Computed mean nearest-neighbour distance and density for crystals of two elements

Computed with GAM (VASP 6.6.1): mean nearest-neighbour distance and density for 10 crystals of two elements.

| crystal | structure | mean nearest-neighbour distance (Å) | density (g/cm³) |
|---|---|---|---|
| RuO2 | rutile | 1.97 | 6.8 |
| IrO2 | rutile | 1.98 | 11.3 |
| MoN | rock salt | 2.17 | 8.9 |
| PtSi2 | Pnnm | 2.36 | 9.0 |
| TiP | rock salt | 2.45 | 4.5 |
| PtSi2 | fluorite | 2.48 | 8.9 |
| IrSe2 | rutile | 2.51 | 8.9 |
| GaP | rock salt | 2.58 | 4.9 |
| TaPt2 | I4/mmm | 2.77 | 19.3 |
| AlAg | CsCl type | 2.81 | 6.6 |

The largest mean nearest-neighbour distance belongs to AlAg (2.81 Å) and the smallest to RuO2 (1.97 Å). In this set, the mean nearest-neighbour distance shows no clear trend with the density.